## Results for point defects in crystals that contain selenium: substitution energy and distance to the site's neighbours

This table holds substitution energy and distance to the site's neighbours of 12 point defects in crystals that contain selenium, all worked out by calculation in VASP with PBE+D3(BJ).

```
crystal     crystal structure                                                                defect  substitution energy (eV)  mean distance to neighbours (Å)
Hf2TeSe3                 P3m1                                            Cl-doped, cell of 24 atoms                    −0.787                           2.7133
NbWTeSe3                 P3m1                                            Ti-doped, cell of 24 atoms                    −0.429                           2.6614
SnSeS                    P3m1                                            Cl-doped, cell of 24 atoms                    −0.345                           2.7828
NbSe2                   P-6m2                                             I-doped, cell of 36 atoms                    −0.141                           2.8058
Hf2TeSe2S                P3m1  Cl-doped, +1.2% biaxial strain in the (0001) plane, cell of 24 atoms                     0.182                           2.6959
NbMoSe2S2                P3m1                                            Cl-doped, cell of 24 atoms                     0.282                           2.4743
Pt2SnSe6                 C2/m                                            Br-doped, cell of 27 atoms                     0.574                           2.6749
TiMoSe4                 P-6m2                                             I-doped, cell of 24 atoms                     0.587                           2.7331
SnSe2               CdI2 type                                            Ga-doped, cell of 27 atoms                     0.667                           2.6508
InSe                    P-6m2                                            Hg-doped, cell of 32 atoms                     1.059                           2.7208
NbMoSe4                 P-6m2                                            Sb-doped, cell of 24 atoms                     1.637                           2.9204
MgAl2Se2S2               R-3m  Au-doped, −2.4% biaxial strain in the (0001) plane, cell of 28 atoms                     4.240                           2.5778
```

The substitution energy ranges from −0.787 eV for Cl-doped Hf2TeSe3 to 4.240 eV for Au-doped MgAl2Se2S2. The distance to the site's neighbours and the substitution energy show no obvious connection here. Among the crystals, the 3 that contain tellurium average −0.345 eV in substitution energy. The others average 0.951 eV.